Longitudinal speed of sound and formation energy for a set of crystals of two elements

We calculate the longitudinal speed of sound and formation energy of 11 crystals of two elements with AM05, using VASP, and collect the values in the table below.

```
crystal    structure  longitudinal speed of sound (km/s)  formation energy (eV/atom)
ZrC        rock salt                               8.299                       -0.90
NiSi2       fluorite                               6.921                       -0.48
MnNi3     Cu3Au type                               6.209                       -0.08
NbMo       CsCl type                               6.053                       -0.13
HfRu       CsCl type                               5.040                       -0.77
MnPt3     Cu3Au type                               4.678                       -0.30
NaPt2    cubic Laves                               4.306                       -0.26
ThNi2    cubic Laves                               4.109                       -0.37
Y2Se3          P-3m1                               3.786                       -1.74
NaBr       NiAs type                               3.107                       -1.53
InAu2         I4/mmm                               3.004                       -0.15
```

The table shows no clear relation between the formation energy and the longitudinal speed of sound.